Crystals of space group Pnma: computed lattice parameter b, density, density of states near the Fermi level and mean nearest-neighbour distance

This entry collects lattice parameter b, density, density of states near the Fermi level and mean nearest-neighbour distance of 6 crystals of space group Pnma, each obtained with PBE in VASP.

| crystal | b (Å) | density (g/cm³) | DOS within 0.2 eV of the Fermi level (states/eV per atom) | mean nearest-neighbour distance (Å) |
|---|---|---|---|---|
| CrP | 3.0609 | 5.687 | 0.873 | 2.30 |
| VS | 3.2089 | 5.079 | 0.949 | 2.33 |
| MoP | 3.2420 | 7.232 | 0.527 | 2.46 |
| WP | 3.2630 | 12.192 | 0.411 | 2.47 |
| PtGe | 3.7454 | 13.147 | 0.256 | 2.51 |
| YCu | 4.4977 | 5.812 | 0.725 | 2.76 |

VS has the highest density of states near the Fermi level in the table (0.949 states/eV per atom), and PtGe has the lowest density of states near the Fermi level (0.256 states/eV per atom). Sorted by density, the crystals stand in exactly the reverse order of their ranking by density of states near the Fermi level. Going down the group in CrP 0.873 states/eV per atom, MoP 0.527 states/eV per atom, WP 0.411 states/eV per atom, the density of states near the Fermi level drops at every step.